Formation energy and volume per atom of crystals of space group Fm-3m: calculated values

Calculations with vdW-DF3-opt1 in Quantum ESPRESSO were made for 9 crystals of space group Fm-3m, and the formation energy and volume per atom obtained from them are listed below.

| crystal | formation energy (eV/atom) | volume per atom (Å³) |
|---|---|---|
| GaCu7 | −0.0495 | 11.7 |
| Cu7Ge | 0.0018 | 11.8 |
| AlAg7 | −0.0429 | 16.7 |
| Al7Cu | −0.0185 | 15.5 |
| AlCu7 | −0.0931 | 11.7 |
| Al7Pt | −0.2421 | 15.5 |
| Cu7Si | −0.0402 | 11.4 |
| Al7Ag | −0.0042 | 16.4 |
| AlPd7 | −0.3181 | 14.6 |

Across these crystals, the formation energy did not follow the volume per atom in any recognisable way.